The table below lists the calculated layer spacing and band gap of 10 sheets that contain gallium, obtained with PBE+D3(BJ) in VASP 6.6.1.

```
crystal,form,layer spacing (Å),band gap (eV)
Ga2SeS,"parallel, Se over S",8.471,1.838
GaIn5Se4S2,2 layers,8.221,1.158
GaTe,"parallel, Te over a hollow",8.285,0.872
ScGaS3,"turned 180°, S over a deeper S",8.957,0.000
GaTlTeSe,4 layers,8.201,0.000
GaTlGe2Te2,2 layers,11.866,0.000
GaCuI4,2 layers,6.636,0.000
MgAlGaS4,2 layers,11.868,0.000
GaIn2Se4,"turned 180°, Se over In",13.205,0.000
GaTlTeS,2 layers,8.229,0.000
```

Comparing band gap with layer spacing row by row, no consistent pattern appears. Of all entries, GaIn2Se4 shows the largest layer spacing (13.205 Å), while GaCuI4 shows the smallest (6.636 Å).